**Results for crystals of space group P4mm, density of states near the Fermi level and Fermi velocity**

What follows is a table of density of states near the Fermi level and Fermi velocity for 9 crystals of space group P4mm, computed with WC in Quantum ESPRESSO 7.5. Before these runs, all structures were relaxed with PBE. Mean atomic masses are taken from the formulas rather than calculated.

```
crystal   DOS within 0.2 eV of the Fermi level (states/eV per atom)  mean atomic mass (u)  mean Fermi velocity (×10⁵ m/s)
Al2CuPt                                                         0.3                  78.1                           8.432
Al2NiCu                                                         0.3                  44.1                           6.778
AlNiCuW                                                         0.5                  83.3                           4.365
NbAlNiCu                                                        0.8                  60.5                           4.367
TiAlNiCu                                                        0.8                  49.3                           3.492
FeNi2Pt                                                         1.2                  92.1                           2.872
NiPtRu2                                                         1.2                 114.0                           3.680
CoNi2Pt                                                         1.3                  92.8                           2.772
Ni2PdPt                                                         1.5                 104.7                           2.637
```

In general, a higher density of states near the Fermi level goes with a lower Fermi velocity in this table. Against the tendency, NbAlNiCu and AlNiCuW stand the other way round in Fermi velocity: NbAlNiCu has the higher density of states near the Fermi level (0.8 states/eV per atom vs. 0.5 states/eV per atom), but a Fermi velocity of 4.367 ×10⁵ m/s, which is higher than 4.365 ×10⁵ m/s.

For Ni2PdPt the Fermi velocity is 2.637 ×10⁵ m/s, the lowest in the set, whereas Al2CuPt reaches 8.432 ×10⁵ m/s, the highest. The 5 crystals that contain copper have a mean Fermi velocity of 5.487 ×10⁵ m/s, the others one of 2.990 ×10⁵ m/s.